# Point defects in crystals that contain tantalum: distance to the site's neighbours and substitution energy

I calculated the distance to the site's neighbours and substitution energy for 7 point defects in crystals that contain tantalum with PET-OMat-S+D3(BJ), using UPET, and list the results below.

| crystal | crystal structure | defect | mean distance to neighbours (Å) | substitution energy (eV) |
|---|---|---|---|---|
| KLiTaNbO6 | R3 | Sr-doped, cell of 40 atoms | 2.774 | -2.39 |
| TaNbP2 | Imm2 | S-doped, cell of 36 atoms | 2.518 | -0.38 |
| TaP | I4_1md | Mo-doped, cell of 36 atoms | 2.490 | 0.72 |
| Li7TaO6 | R3 | Na-doped, cell of 28 atoms | 2.181 | 1.47 |
| Ta2Nb2AsP3 | C2 | Sn-doped, cell of 32 atoms | 2.677 | 2.69 |
| TaNO | P2_1/c | C-doped, cell of 24 atoms | 2.109 | 3.70 |
| TaInO4 | P2/c | Re-doped, cell of 24 atoms | 1.984 | 5.91 |

The substitution energy ranges from -2.39 eV for Sr-doped KLiTaNbO6 to 5.91 eV for Re-doped TaInO4. I see a general tendency for the substitution energy to decrease as the distance to the site's neighbours increases. Sn-doped Ta2Nb2AsP3 goes against this. Its distance to the site's neighbours is larger than that of Mo-doped TaP (2.677 Å against 2.490 Å), yet its substitution energy is higher (2.69 eV against 0.72 eV). The 3 crystals that contain niobium have a mean substitution energy of -0.03 eV, against 2.95 eV for the others.

The defects are neutral, and their energies are for atoms exchanged with the pure elements.